Energy above the bulk, mean nearest-neighbour distance, layer spacing and band gap: values for sheets that contain tellurium

The table below gives the energy above the bulk, mean nearest-neighbour distance, layer spacing and band gap of 8 sheets that contain tellurium, all calculated with PBEsol+D3(BJ) in SIESTA 5.4.2.

```
crystal          form  energy above the bulk (J/m²)  mean nearest-neighbour distance (Å)  layer spacing (Å)  band gap (eV)
In4TeSe2S    2 layers                         0.488                               2.6327               8.29            1.1
Ga2In2TeSe3  2 layers                         0.503                               2.5350               8.15            1.0
InTe         2 layers                         0.561                               2.7956               8.52            1.0
HgPbTeSe     2 layers                         0.597                               2.7958               8.13            0.4
Bi2Te3       2 layers                         0.819                               3.0808               9.98            0.6
Bi3SbTe6     2 layers                         0.819                               3.0485               9.96            0.6
Sb2As2Te5Se  2 layers                         0.840                               2.8640               9.57            0.4
BiSbTe2Se    3 layers                         0.908                               2.9740               9.63            0.3
```

As a rule, though not without exceptions, the crystals whose layer spacing is larger also have the larger mean nearest-neighbour distance. One exception is In4TeSe2S: its layer spacing of 8.29 Å is larger than the 8.13 Å of HgPbTeSe, but its mean nearest-neighbour distance, 2.6327 Å, is smaller than that of HgPbTeSe, 2.7958 Å.